Films that contain tin: calculated ionisation energy and band gap

This table collects WC results for the ionisation energy and band gap of 9 films that contain tin. I performed the calculations with GPAW. All structures were relaxed with r2SCAN prior to the calculations reported here.

\begin{tabular}{lrrrr}
\hline
crystal & crystal structure & film & ionisation energy (eV) & band gap (eV) \\
\hline
Si4GeSn(010) & Imm2 & 12.0 Å, H-capped & 4.1 & 0.401 \\
TiSnS4(110) & Imma & 10.0 Å & 6.2 & 0.849 \\
Sr2TiSnO6(100) & I4/m & 11.2 Å & 6.3 & 2.666 \\
Si3GeSn2(11-20) & P3m1 & 6.1 Å, H-capped & 4.7 & 1.393 \\
SnSiO4(010) & P2\_12\_12 & 9.8 Å & 6.9 & 1.758 \\
Rb2SnBr6(111) & Fm-3m & 12.3 Å & 6.2 & 1.432 \\
Sn3Te2Se(11-20) & P-3m1 & 4.4 Å & 4.6 & 1.022 \\
ZnSnAs2(110) & I-42d & 8.3 Å & 4.9 & 0.458 \\
GeSnTeSe(11-20) & R3m & 8.4 Å & 4.8 & 0.742 \\
\hline
\end{tabular}

In general, the band gap is larger where the ionisation energy is higher, although the trend is not strict. An exception: ZnSnAs2(110) has a higher ionisation energy than Sn3Te2Se(11-20) (4.9 eV against 4.6 eV), yet its band gap of 0.458 eV is smaller than the 1.022 eV of Sn3Te2Se(11-20). Of all entries, Sr2TiSnO6(100) has the largest band gap (2.666 eV) and Si4GeSn(010) the smallest (0.401 eV).